### Change in volume per atom and gap between filled and empty levels for a set of point defects in crystals that contain zirconium

This table gives the change in volume per atom and gap between filled and empty levels of 19 point defects in crystals that contain zirconium. The figures were calculated, using r2SCAN within VASP.

```json
[
  {"crystal": "ZrHfSi2O8", "crystal structure": "P-4m2", "defect": "6.25% N", "change in volume (%)": 0.273, "gap between filled and empty levels (eV)": 1.55},
  {"crystal": "Zr3TiO8", "crystal structure": "I-42m", "defect": "Nb-doped, cell of 48 atoms", "change in volume (%)": -0.539, "gap between filled and empty levels (eV)": 0.94},
  {"crystal": "ZrSiS", "crystal structure": "P4/nmm", "defect": "25% Ga", "change in volume (%)": 0.919, "gap between filled and empty levels (eV)": 0.00},
  {"crystal": "Zr2HfTiO8", "crystal structure": "I-42m", "defect": "N-doped, cell of 24 atoms", "change in volume (%)": 0.766, "gap between filled and empty levels (eV)": 0.97},
  {"crystal": "Ba2ZrHfO6", "crystal structure": "P4/mmm", "defect": "Ca-doped, cell of 30 atoms", "change in volume (%)": -0.891, "gap between filled and empty levels (eV)": 3.97},
  {"crystal": "ZrO2", "crystal structure": "P4_2/nmc", "defect": "N-doped, cell of 24 atoms", "change in volume (%)": 0.775, "gap between filled and empty levels (eV)": 0.94},
  {"crystal": "ZrSeS", "crystal structure": "Imma", "defect": "Cl-doped, cell of 24 atoms", "change in volume (%)": -0.823, "gap between filled and empty levels (eV)": 0.00},
  {"crystal": "ZrCdSb2", "crystal structure": "P3m1", "defect": "25% Cu", "change in volume (%)": -4.347, "gap between filled and empty levels (eV)": 0.00},
  {"crystal": "LiZrAlPd", "crystal structure": "F-43m", "defect": "Ta-doped, cell of 32 atoms", "change in volume (%)": -0.661, "gap between filled and empty levels (eV)": 0.00},
  {"crystal": "ZrSiC2", "crystal structure": "P3m1", "defect": "Hf-doped, cell of 32 atoms", "change in volume (%)": -0.247, "gap between filled and empty levels (eV)": 1.08},
  {"crystal": "ZrC", "crystal structure": "P6_3mc", "defect": "Sn-doped, cell of 36 atoms", "change in volume (%)": 0.067, "gap between filled and empty levels (eV)": 0.95},
  {"crystal": "Zr3GeO8", "crystal structure": "I-42m", "defect": "S-doped, cell of 24 atoms", "change in volume (%)": 6.790, "gap between filled and empty levels (eV)": 3.05},
  {"crystal": "ZrTiPb2O6", "crystal structure": "Pmm2", "defect": "8.33% F", "change in volume (%)": 0.774, "gap between filled and empty levels (eV)": 0.05},
  {"crystal": "ScZrAgS4", "crystal structure": "Imma", "defect": "O-doped, cell of 28 atoms", "change in volume (%)": -2.308, "gap between filled and empty levels (eV)": 0.86},
  {"crystal": "Zr3HfO8", "crystal structure": "I-42m", "defect": "16.7% Y", "change in volume (%)": 2.358, "gap between filled and empty levels (eV)": 0.00},
  {"crystal": "Ba2ZrTiO6", "crystal structure": "Fm-3m", "defect": "Hf-doped, cell of 40 atoms", "change in volume (%)": -0.368, "gap between filled and empty levels (eV)": 2.83},
  {"crystal": "ZrHfTi2O8", "crystal structure": "Cm", "defect": "16.7% Pd", "change in volume (%)": 0.561, "gap between filled and empty levels (eV)": 1.93},
  {"crystal": "Cs2ZrI6", "crystal structure": "Fm-3m", "defect": "Ti-doped, cell of 36 atoms", "change in volume (%)": -1.156, "gap between filled and empty levels (eV)": 1.34},
  {"crystal": "Zr3Ge3N8", "crystal structure": "C2", "defect": "Al-doped, cell of 28 atoms", "change in volume (%)": 0.315, "gap between filled and empty levels (eV)": 0.00}
]
```

Of the crystals listed, S-doped Zr3GeO8 has the largest change in volume per atom (6.790 %) and ZrCdSb2 with 25% Cu the smallest (-4.347 %). We find no clear pattern linking the gap between filled and empty levels to the change in volume per atom in this set. Averaged over the 10 crystals that contain oxygen, the change in volume per atom is 1.050 %. For the remaining crystals it is -0.916 %.